For 7 crystals of space group P4/nmm, the densities of states near the Fermi level below were calculated with LDA in Quantum ESPRESSO 7.5. Before these calculations, each structure was relaxed with PBE. The column for mean atomic mass is derived from the formula alone.

\begin{tabular}{lrr}
\hline
crystal & mean atomic mass (u) & DOS within 0.2 eV of the Fermi level (states/eV per atom) \\
\hline
CaMnSi & 41.03 & 0.8 \\
MnCuAs & 64.47 & 0.3 \\
Cu2As & 67.34 & 0.4 \\
TiCd & 80.14 & 0.6 \\
LaZnSbS & 89.53 & 0.1 \\
ZrCd & 101.82 & 0.7 \\
HfCd & 145.45 & 0.6 \\
\hline
\end{tabular}

The density of states near the Fermi level ranges from 0.1 states/eV per atom for LaZnSbS to 0.8 states/eV per atom for CaMnSi. There is no evident relation between mean atomic mass and density of states near the Fermi level in these data. Moving one element down its group gives TiCd 0.6 states/eV per atom, ZrCd 0.7 states/eV per atom, HfCd 0.6 states/eV per atom. The density of states near the Fermi level changes direction along the way. Averaged over the 3 crystals that contain cadmium, the density of states near the Fermi level is 0.6 states/eV per atom. The remaining crystals average 0.4 states/eV per atom.